Listed here are 9 crystals that contain calcium together with their effective electron mass and minimum optical phonon frequency, which were obtained from PBEsol calculations in VASP 6.6.1.

```
crystal	electron mass (mₑ)	min. optical phonon at Γ (cm⁻¹)
Ca2ZrTiO6 (Fm-3m)	0.56	-224.5
SrCa2F6 (I4/mmm)	0.56	104.1
BaCaTi2O6 (Imm2)	0.89	-102.4
NaCaAs (P4/nmm)	0.20	-45.9
CaZn3S4 (P3m1)	0.19	19.1
CaZnO2 (Cmmm)	0.34	63.5
CaMgC2N4 (C2/m)	0.66	170.2
CaF2 (Pnnm)	0.60	47.6
SrCa2S3 (P-3m1)	0.40	105.8
```

No clear relation between the minimum optical phonon frequency and the effective electron mass is apparent in this table. A mean minimum optical phonon frequency of -87.8 cm⁻¹ is found for the 3 entries that contain oxygen, while the remaining entries give 66.8 cm⁻¹.

Imaginary phonon frequencies appear in this table with a negative sign. Any such value means that the structure is unstable in this form.